I used VASP with SCAN to calculate the density of states near the Fermi level and lattice parameter a of 11 crystals of space group P3m1 that contain nitrogen. The table collects the results.

```
crystal   DOS within 0.2 eV of the Fermi level (states/eV per atom)  a (Å)
TiVMoN3                                                         0.5   2.93
TiNbVN3                                                         0.5   2.99
TaWN2                                                           0.7   3.02
TiTaNbN3                                                        0.4   3.05
TiNbRuN3                                                        0.3   3.11
Ga2PN                                                           0.1   3.51
Ga2AsN                                                          0.1   3.57
AlGaAsN                                                         0.1   3.58
In2PN                                                           0.1   3.83
Al3Sb2N                                                         0.2   3.95
In3AsPN                                                         0.1   3.99
```

In most pairs of crystals, the one with the larger lattice parameter a has the lower density of states near the Fermi level. One deviation concerns Al3Sb2N and Ga2PN: with 3.95 Å against 3.51 Å, Al3Sb2N has the larger lattice parameter a, yet its density of states near the Fermi level, 0.2 states/eV per atom, is higher than the 0.1 states/eV per atom of Ga2PN. The 4 crystals that contain titanium have a mean lattice parameter a of 3.02 Å, the others one of 3.64 Å.